Density, mean nearest-neighbour distance and minimum direct gap of selected crystals that contain fluorine

The density, mean nearest-neighbour distance and minimum direct gap of 10 crystals that contain fluorine were calculated with r2SCAN, using VASP, and are collected in the table. The mean atomic mass column is obtained from the formula, not from the calculations.

```
crystal    structure  density (g/cm³)  mean nearest-neighbour distance (Å)  mean atomic mass (u)  minimum direct gap (eV)
LiPF6            R-3            3.008                                1.666                  19.0                      9.2
KMgCO3F        P-6m2            2.724                                1.674                  20.3                      4.4
CaSiF6         Fm-3m            2.473                                1.763                  22.8                      8.3
RbCdCO3F       P-6m2            4.475                                1.792                  39.6                      2.4
Sn2OF5          C2/m            5.053                                2.012                  43.6                      3.0
ZnAgF3          Pnma            6.147                                2.107                  46.0                      2.0
Na3InF6       P2_1/c            3.747                                2.130                  29.8                      6.2
LiF        CsCl type            2.740                                2.169                  13.0                     10.0
CsScTl2F6       I4/m            5.770                                2.261                  70.1                      4.6
Rb2InAgF6      Fm-3m            4.752                                2.324                  50.8                      2.2
```

The largest minimum direct gap belongs to LiF (10.0 eV) and the smallest to ZnAgF3 (2.0 eV). On the whole, the mean atomic mass is lower where the minimum direct gap is larger. CsScTl2F6 and RbCdCO3F go against this: CsScTl2F6 has the larger minimum direct gap (4.6 eV against 2.4 eV), yet its mean atomic mass is higher (70.1 u against 39.6 u). Averaged over the 3 crystals that contain oxygen, the minimum direct gap is 3.3 eV, against 6.1 eV for the rest.